Set: 9 crystals of space group P4/m. Quantities: transverse speed of sound, elastic constant C44 and minimum optical phonon frequency. Source: PET-OMat-S calculations in UPET.

\begin{tabular}{lrrr}
\hline
crystal & transverse speed of sound (km/s) & C44 (GPa) & min. optical phonon at Γ (cm⁻¹) \\
\hline
HfTi5Ge4 & 3.5 & 98.15 & 99.5 \\
Al5CoRh4 & 3.5 & 110.54 & 132.0 \\
HfTi5Ga4 & 3.1 & 93.44 & 85.6 \\
Al5PtRh4 & 3.0 & 101.67 & 92.2 \\
Al5Rh4Ir & 3.2 & 110.50 & 106.0 \\
HfTi5Sn4 & 2.7 & 68.87 & 74.4 \\
Al5Rh4Ru & 3.8 & 111.03 & 129.2 \\
Al5NiRh4 & 2.4 & 107.57 & 116.3 \\
Fe5Co4Pd & 2.4 & 105.34 & 96.3 \\
\hline
\end{tabular}

In most cases, where the minimum optical phonon frequency is higher, the elastic constant C44 is higher. The trend fails for HfTi5Ge4 against Al5PtRh4. Minimum optical phonon frequency: 99.5 cm⁻¹ and 92.2 cm⁻¹. Elastic constant C44: 98.15 GPa and 101.67 GPa. The elastic constant C44 of HfTi5Ge4 is lower despite the higher minimum optical phonon frequency. The 5 crystals that contain rhodium have a mean minimum optical phonon frequency of 115.1 cm⁻¹. The rest average 89.0 cm⁻¹.